**Table of mean nearest-neighbour distance, ionisation energy and electron affinity for films with (101) faces**

Using the unnamed code and r2SCAN, the mean nearest-neighbour distance, ionisation energy and electron affinity were calculated for 11 films with (101) faces, as listed in the table below.

| crystal | crystal structure | film | mean nearest-neighbour distance (Å) | ionisation energy (eV) | electron affinity (eV) |
|---|---|---|---|---|---|
| GeO2(101) | P4_12_12 | 4.1 Å | 1.76 | 8.725 | 4.4 |
| TiO2(101) | I4_1/amd | 10.5 Å | 1.86 | 7.815 | 4.9 |
| SiO2(101) | rutile | 9.0 Å | 1.68 | 7.251 | 2.3 |
| ZrO2(101) | P4_2/nmc | 8.8 Å | 2.06 | 7.056 | 2.9 |
| HfGeO4(101) | I4_1/a | 8.8 Å | 1.81 | 6.444 | 2.4 |
| SrAlGaSe4(101) | P4/nbm | 4.8 Å | 2.49 | 5.835 | 3.1 |
| LaNbO4(101) | I4_1/a | 14.6 Å | 1.95 | 5.504 | 0.9 |
| Sr3Al2O6(101) | I4/mmm | 3.7 Å | 1.99 | 5.043 | 1.8 |
| Ba3Lu2O6(101) | I4/mmm | 12.6 Å | 2.25 | 4.153 | 1.1 |
| Mg4SiGe(101) | P4/mmm | 3.6 Å | 2.70 | 3.617 | 2.5 |
| LiCuS(101) | P4_2/mmc | 12.7 Å | 2.33 | 3.600 | 2.3 |

In general, where the ionisation energy is higher, the mean nearest-neighbour distance is smaller, with some exceptions. ZrO2(101) and LaNbO4(101) go against this: ZrO2(101) has an ionisation energy of 7.056 eV and LaNbO4(101) one of 5.504 eV, but the mean nearest-neighbour distance is 2.06 Å for ZrO2(101) and 1.95 Å for LaNbO4(101), so that of ZrO2(101) is larger. Of all the crystals listed, Mg4SiGe(101) comes out with the largest mean nearest-neighbour distance (2.70 Å), while SiO2(101) has the smallest (1.68 Å).